## Results for point defects in crystals that contain germanium: outward shift of the neighbours and maximum shift of a host atom

The table below lists the outward shift of the neighbours and maximum shift of a host atom of 16 point defects in crystals that contain germanium, calculated with PBEsol in GPAW 26.7.0.

```
crystal	crystal structure	defect	mean outward shift of neighbours (Å)	max. shift of a host atom (Å)
SiGe	R3m	Ge-on-Si antisite (next to 1 Ge and 3 Si), +2.4% biaxial strain in the (0001) plane, cell of 32 atoms	0.04	0.041
Ge3N4	P31c	N vacancy (site 4 of 4), cell of 27 atoms	-0.10	0.098
Si2GeC	Cm	Si vacancy (site 6 of 6), cell of 23 atoms	0.35	0.554
GePbS3	–	Pb vacancy, sheet, cell of 19 atoms	-0.02	0.996
Na3AlGeSe	Ima2	Al vacancy, cell of 23 atoms	-0.09	1.018
Si3Ge2C	P3m1	C-on-Ge antisite (site 2 of 2), cell of 24 atoms	-0.32	0.329
GeSn3O8	P2/m	Ge-on-Sn antisite (site 2 of 2), cell of 24 atoms	-0.11	0.122
Si2Ge2SnC	P3m1	Si-on-Ge antisite (next to 4 Si), cell of 24 atoms	-0.03	0.043
Si13Ge3	Cm	Si vacancy (site 12 of 13), cell of 31 atoms	-0.21	0.422
HfGe2N4	R3m	Hf vacancy (4-fold site), cell of 27 atoms	0.14	0.156
Si3Ge	Cm	Si vacancy (site 2 of 9), cell of 23 atoms	-0.19	0.541
Si2Ge5C	P3m1	C-on-Si antisite (next to 4 Ge), cell of 32 atoms	-0.26	0.270
SiGeSn2	P-4m2	Si-on-Ge antisite, cell of 32 atoms	-0.03	0.034
Si4Ge5Sn	Imm2	Sn-on-Si antisite (site 1 of 4), cell of 30 atoms	0.17	0.183
Si9Ge2C	P3m1	Si-on-Ge antisite (site 2 of 2), cell of 48 atoms	-0.04	0.068
Si5Ge3	Pmm2	Si vacancy (next to 2 Ge and 2 Si), +1.5% biaxial strain in the (001) plane, cell of 31 atoms	-0.12	0.220
```

In this table, the outward shift of the neighbours and the maximum shift of a host atom showed no clear relation to each other. The Al vacancy in Na3AlGeSe came out with the largest maximum shift of a host atom, 1.018 Å, while the Si-on-Ge antisite in SiGeSn2 had the smallest maximum shift of a host atom, 0.034 Å. Taking only the 4 crystals that contain tin gave a mean maximum shift of a host atom of 0.096 Å. The other crystals averaged 0.393 Å.